# Computed minimum optical phonon frequency, elastic constant C12 and minimum direct gap for crystals of three elements

The table below lists the calculated minimum optical phonon frequency, elastic constant C12 and minimum direct gap of 9 crystals of three elements. All values were obtained with PW91 in VASP 6.6.1.

| crystal | min. optical phonon at Γ (cm⁻¹) | C12 (GPa) | minimum direct gap (eV) |
|---|---|---|---|
| Si7Ge8Sn (P-4m2) | 43.6 | 19.8 | 0.347 |
| Na3AuO (Pm-3m) | 79.1 | 16.5 | 1.035 |
| ScInN2 (P4/mmm) | 146.0 | 68.0 | 0.676 |
| MgZnSe2 (R-3m) | 38.5 | 55.9 | 0.622 |
| ZrPtGe (half-Heusler) | 169.3 | 115.5 | 1.710 |
| Na3LiBr4 (P-43m) | 43.8 | 13.9 | 4.294 |
| TiNiGe (half-Heusler) | 233.5 | 99.8 | 1.312 |
| HfPtGe (half-Heusler) | 163.6 | 122.7 | 1.055 |
| Na3LiI4 (P-43m) | 28.6 | 10.8 | 3.869 |

Among these crystals, HfPtGe has the highest elastic constant C12 at 122.7 GPa, while Na3LiI4 has the lowest at 10.8 GPa. As a rule, though not without exceptions, a higher minimum optical phonon frequency goes along with a higher elastic constant C12 in this set. The trend does not hold for Na3AuO and MgZnSe2. Although the minimum optical phonon frequency of Na3AuO, 79.1 cm⁻¹, is higher than that of MgZnSe2, 38.5 cm⁻¹, its elastic constant C12 is lower, at 16.5 GPa against 55.9 GPa. The same kind of exception also appears for TiNiGe and HfPtGe, where the higher minimum optical phonon frequency belongs to TiNiGe (233.5 cm⁻¹ against 163.6 cm⁻¹) and yet the elastic constant C12 of TiNiGe is lower, at 99.8 GPa compared with 122.7 GPa for HfPtGe. For the 3 crystals that contain sodium, the mean elastic constant C12 comes to 13.7 GPa, against 80.3 GPa for all others.